Calculated substitution energy and distance to the site's neighbours of point defects in crystals that contain tungsten

Set: 16 point defects in crystals that contain tungsten. Quantities: substitution energy and distance to the site's neighbours. Source: r2SCAN+rVV10 calculations in the unnamed plane-wave code.

| crystal | crystal structure | defect | substitution energy (eV) | mean distance to neighbours (Å) |
|---|---|---|---|---|
| Ba2CaWO6 | I4/m | K-doped, cell of 30 atoms | 4.82 | 3.01 |
| WTe2 | P6_3/mmc | Sn-doped, cell of 24 atoms | 2.39 | 2.89 |
| Zr2TiWTe8 | P-1 | Ta-doped, cell of 36 atoms | 1.70 | 2.82 |
| TaWMo2S8 | Pmm2 | I-doped, cell of 24 atoms | 1.56 | 2.75 |
| Rh3W | P6_3/mmc | Ta-doped, cell of 24 atoms | -1.47 | 2.72 |
| WMo3Te6Se2 | P3m1 | V-doped, cell of 36 atoms | -0.20 | 2.59 |
| WMo3Te4S4 | P3m1 | Fe-doped, cell of 36 atoms | 2.43 | 2.56 |
| NbWSe4 | P-6m2 | Mo-doped, cell of 24 atoms | -0.45 | 2.55 |
| WMoTe4 | P-6m2 | Se-doped, cell of 24 atoms | -0.68 | 2.55 |
| W4SeS7 | P3m1 | As-doped, cell of 48 atoms | 1.68 | 2.54 |
| Co3W | P6_3/mmc | Ti-doped, cell of 24 atoms | -1.19 | 2.53 |
| WS2 | P6_3/mmc | Mg-doped, cell of 24 atoms | 3.35 | 2.48 |
| NbWS4 | P-6m2 | Ta-doped, cell of 24 atoms | -0.03 | 2.44 |
| WMoSeS3 | P3m1 | Fe-doped, cell of 24 atoms | 3.23 | 2.36 |
| WB2 | P6_3/mmc | V-doped, cell of 48 atoms | -1.38 | 2.30 |
| WO3 | P4/nmm | Y-doped, cell of 32 atoms | 3.74 | 2.15 |

Top of the range in distance to the site's neighbours: K-doped Ba2CaWO6, 3.01 Å. Bottom: Y-doped WO3, 2.15 Å. Sorting by substitution energy does not sort the distance to the site's neighbours in any clear way.